Point defects in crystals that contain cadmium: calculated gap between filled and empty levels, defect formation energy and maximum shift of a host atom

Calculations with GPAW at the PBE level yielded the gap between filled and empty levels, defect formation energy and maximum shift of a host atom reported below for 10 point defects in crystals that contain cadmium.

```
crystal     crystal structure                                                      defect  gap between filled and empty levels (eV)  defect formation energy (eV)  max. shift of a host atom (Å)
Cd4SeS3                 P-43m                                Se vacancy, cell of 31 atoms                                      1.46                         2.730                            0.6
MgCd3S4                  Amm2                  S vacancy (next to 4 Cd), cell of 31 atoms                                      1.44                         2.615                            0.5
CdPtF6                    R-3                           Pt interstitial, cell of 33 atoms                                      1.10                         2.965                            1.6
MgCd3Te4                 P3m1                         Cd-on-Mg antisite, cell of 32 atoms                                      0.89                         0.839                            0.0
Cd2HgSeS2                P3m1                         Cd-on-Hg antisite, cell of 24 atoms                                      0.31                        -0.938                            0.0
Cd4TeSe2S                  Pm           Te-on-Se antisite (site 1 of 2), cell of 32 atoms                                      0.27                         0.455                            0.1
Cd4Hg2Se5S               P3m1  Se-on-Hg antisite (next to 1 S and 3 Se), cell of 36 atoms                                      0.11                         1.587                            0.4
Cd4Te2SeS                 R3m                          S-on-Se antisite, cell of 32 atoms                                      0.07                         0.045                            0.1
CdF2                 fluorite                            F interstitial, cell of 25 atoms                                      0.00                         1.319                            0.1
ZnCdO2                   P3m1                           Zn interstitial, cell of 37 atoms                                      0.00                         1.175                            0.3
```

Among the crystals in the table, the Pt interstitial in CdPtF6 has the highest defect formation energy (2.965 eV), whereas the Cd-on-Hg antisite in Cd2HgSeS2 has the lowest (-0.938 eV). The defect formation energy and the maximum shift of a host atom tend to increase together, so that crystals whose defect formation energy is higher mostly show a larger maximum shift of a host atom. This trend does not hold for every pair, however. Of the Cd-on-Mg antisite in MgCd3Te4 and the S-on-Se antisite in Cd4Te2SeS, the Cd-on-Mg antisite in MgCd3Te4 has the higher defect formation energy (0.839 eV against 0.045 eV), yet its maximum shift of a host atom (0.0 Å) is smaller than that of the S-on-Se antisite in Cd4Te2SeS (0.1 Å). A mean defect formation energy of 0.446 eV is found for the 3 crystals that contain tellurium, against 1.636 eV for the remaining crystals.

The defects considered here are neutral, with energies given for atoms exchanged with the pure elements.